### Films with (010) faces that contain nitrogen: minimum direct gap, ionisation energy and electron affinity

Here you will find 14 films with (010) faces that contain nitrogen with their minimum direct gap, ionisation energy and electron affinity, each value calculated using HSE06@PBE as implemented in GPAW. The geometries used here come from an earlier relaxation with PBEsol, not with the method that produced the tabulated values.

```
crystal          crystal structure                    film  minimum direct gap (eV)  ionisation energy (eV)  electron affinity (eV)
AlIn2N3(010)                  Imm2                  20.3 Å                    1.603                   5.905                     4.4
Si6Sb2N4O3(010)                  –  8 Å, Sb at the surface                    2.183                   4.546                     2.4
Ga2AsN(010)                     Cm                  10.7 Å                    2.194                   5.720                     3.6
InAlN2(010)                 Pmc2_1                  11.5 Å                    2.234                   6.040                     3.9
Mg2Be4P3N(010)                  Cm                   7.0 Å                    2.279                   5.238                     3.1
AlGaInN3(010)                   Cm                   9.8 Å                    2.346                   6.089                     3.7
Y2AlGaN4(010)                   Cm                   7.0 Å                    2.581                   4.407                     1.8
Al3InN4(010)                    Cm                   8.0 Å                    2.828                   6.298                     3.5
Si2GeN4(010)                P2_1/m                   6.0 Å                    2.958                   7.054                     4.1
GaAl3N4(010)                    Cm                   4.7 Å                    3.069                   6.292                     3.2
AlAsN2O(010)                    Cc                   5.8 Å                    3.232                   7.067                     3.9
GaAlN2(010)                     Cm                   7.9 Å                    3.507                   6.623                     3.1
SiGeN2O(010)                    Cc                   8.5 Å                    3.807                   7.475                     3.7
CsCNO(010)                    Pnma                   9.6 Å                    5.682                   6.504                     0.9
```

The minimum direct gap spans a range from 1.603 eV for AlIn2N3(010) up to 5.682 eV for CsCNO(010), which mark the smallest and largest values in the set. There is a general tendency for a larger minimum direct gap to go with a higher ionisation energy. Do not expect it to hold for every pair. Y2AlGaN4(010) runs against this trend. Its minimum direct gap is larger than that of AlIn2N3(010) (2.581 eV against 1.603 eV), yet its ionisation energy is lower (4.407 eV against 5.905 eV). Averaged over the 4 crystals that contain oxygen, the minimum direct gap is 3.726 eV, compared with 2.560 eV for the rest.